### Crystals of three elements and their elastic constant C44, density, Young's modulus and Poisson's ratio

We consider here 6 crystals of three elements, whose elastic constant C44, density, Young's modulus and Poisson's ratio were computed with PBEsol in SIESTA and are listed in the table that follows.

```
crystal  structure  C44 (GPa)  density (g/cm³)  Young's modulus (GPa)  Poisson's ratio
MgSiAs2      I-42d      41.08              3.5                  70.59            0.311
LiHO           R3m      18.13              1.8                  60.17            0.307
HgCdSe2     P6_3mc      10.77              6.7                  35.30            0.388
K2CdH4      I4/mmm      15.18              2.9                  41.81            0.234
ScZn2Ni    Heusler     114.64              7.0                 125.43            0.347
Mg3ZnS4      Pm-3m      52.21              3.2                 137.70            0.222
```

Of the crystals in the table, ScZn2Ni has the highest density, at 7.0 g/cm³, and LiHO the lowest, at 1.8 g/cm³. On the whole, crystals with a higher Poisson's ratio also have a higher density, though the tendency is not without exceptions. The tendency does not hold for LiHO and Mg3ZnS4. Although the Poisson's ratio of LiHO is higher (0.307 as against 0.222), its density of 1.8 g/cm³ is lower than the 3.2 g/cm³ of Mg3ZnS4.